Calculated with PBE+D3(BJ) in GPAW: band gap and formation energy for 9 crystals that contain magnesium. The mean atomic mass column comes from the formula, not from the calculations.

```json
[
  {"crystal": "MgHgS10 (C2/m)", "band gap (eV)": 0.20, "formation energy (eV/atom)": -0.131, "mean atomic mass (u)": 45},
  {"crystal": "MgCdSnO3 (P4mm)", "band gap (eV)": 0.85, "formation energy (eV/atom)": -1.470, "mean atomic mass (u)": 51},
  {"crystal": "Mg2AsBr (P3m1)", "band gap (eV)": 0.00, "formation energy (eV/atom)": -0.805, "mean atomic mass (u)": 51},
  {"crystal": "MgSe3N (R-3)", "band gap (eV)": 0.00, "formation energy (eV/atom)": -0.039, "mean atomic mass (u)": 55},
  {"crystal": "MgB2Br8 (P-3m1)", "band gap (eV)": 2.11, "formation energy (eV/atom)": -0.758, "mean atomic mass (u)": 62},
  {"crystal": "Mg2PbIBr5 (Pm)", "band gap (eV)": 2.74, "formation energy (eV/atom)": -1.443, "mean atomic mass (u)": 87},
  {"crystal": "MgSnTeSe (R3m)", "band gap (eV)": 0.45, "formation energy (eV/atom)": -0.369, "mean atomic mass (u)": 87},
  {"crystal": "MgSnTe2 (P-6m2)", "band gap (eV)": 0.00, "formation energy (eV/atom)": -0.290, "mean atomic mass (u)": 100},
  {"crystal": "Mg4Pb2I11Br (Pm)", "band gap (eV)": 2.42, "formation energy (eV/atom)": -1.245, "mean atomic mass (u)": 110}
]
```

Band gap tends to be smaller where formation energy is higher. Compare MgHgS10 and Mg2AsBr. MgHgS10 has a higher formation energy (-0.131 eV/atom vs -0.805 eV/atom), but its band gap is larger: 0.20 eV vs 0.00 eV.